Using VASP 6.6.1 with r2SCAN, I calculated the net spin moment per atom and density of states near the Fermi level of 9 crystals of space group P6_3/mmc, as listed below. All structures had been relaxed with PBEsol first, and the calculations here were done on those.

```
crystal  net moment per atom (μB)  DOS within 0.2 eV of the Fermi level (states/eV per atom)
MnFeGe                      1.556                                                      1.153
MnFeSn                      1.893                                                      1.078
MnFeSi                      1.399                                                      0.933
CrMo2N                      0.596                                                      0.619
Zr2CrN                      0.554                                                      0.494
Mn2Sn                       2.189                                                      0.482
YTiO3                       0.045                                                      0.441
NiAgO2                      0.250                                                      0.408
NiAuO2                      0.250                                                      0.388
```

Crystals with a larger net spin moment per atom mostly had a higher density of states near the Fermi level as well. Mn2Sn and MnFeSi did not fit this. The net spin moment per atom of Mn2Sn was larger (2.189 μB against 1.399 μB), but its density of states near the Fermi level was lower, 0.482 states/eV per atom against 0.933 states/eV per atom.